**Density and mean nearest-neighbour distance of crystals that contain oxygen**

The density and mean nearest-neighbour distance of 16 crystals that contain oxygen are listed in the table below. All values were calculated at the PET-MAD-S 1.6+D3(BJ) level with UPET.

\begin{tabular}{lrrr}
\hline
crystal & structure & density (g/cm³) & mean nearest-neighbour distance (Å) \\
\hline
H5C4SNO4 & P-1 & 1.822 & 1.205 \\
ZrSiO4 & P321 & 2.535 & 1.751 \\
Al3Ga3WO12 & R3 & 6.169 & 1.882 \\
ZrTi3O8 & Cm & 4.173 & 1.923 \\
LiTaO3 & R3c & 7.573 & 1.929 \\
Li2O & antifluorite & 2.138 & 1.960 \\
ZrTiO4 & Pmma & 4.404 & 1.978 \\
Zn2CdO3 & Imm2 & 6.223 & 1.995 \\
WO2 & P6\_3/mmc & 10.153 & 2.042 \\
BaSrTi2O6 & I4mm & 5.629 & 2.081 \\
MgZn3O4 & Pm-3m & 6.210 & 2.118 \\
Sr2CaWO6 & Fm-3m & 5.899 & 2.139 \\
KTaO3 & cubic perovskite & 7.042 & 2.157 \\
BaSrHf2O6 & P4/mmm & 7.964 & 2.229 \\
Ba2SnPbO6 & Fm-3m & 7.779 & 2.244 \\
LaAgSeO & I4\_1md & 7.093 & 2.363 \\
\hline
\end{tabular}

A larger mean nearest-neighbour distance is generally accompanied by a higher density, although the trend is not strict. This tendency does not hold for Sr2CaWO6 and LiTaO3. Although Sr2CaWO6 has the larger mean nearest-neighbour distance of the two (2.139 Å against 1.929 Å), its density, 5.899 g/cm³, is lower than that of LiTaO3, 7.573 g/cm³. The trend is not followed by KTaO3 and WO2 either. With 2.157 Å, KTaO3 has the larger mean nearest-neighbour distance of the two (compared with 2.042 Å for WO2), but its density of 7.042 g/cm³ is lower than that of WO2, 10.153 g/cm³. The largest mean nearest-neighbour distance in the table is found for LaAgSeO (2.363 Å), and the smallest for H5C4SNO4 (1.205 Å). Although ZrTi3O8 and LiTaO3 have nearly equal values of the mean nearest-neighbour distance, 1.923 Å and 1.929 Å, the density is 4.173 g/cm³ for ZrTi3O8 and 7.573 g/cm³ for LiTaO3.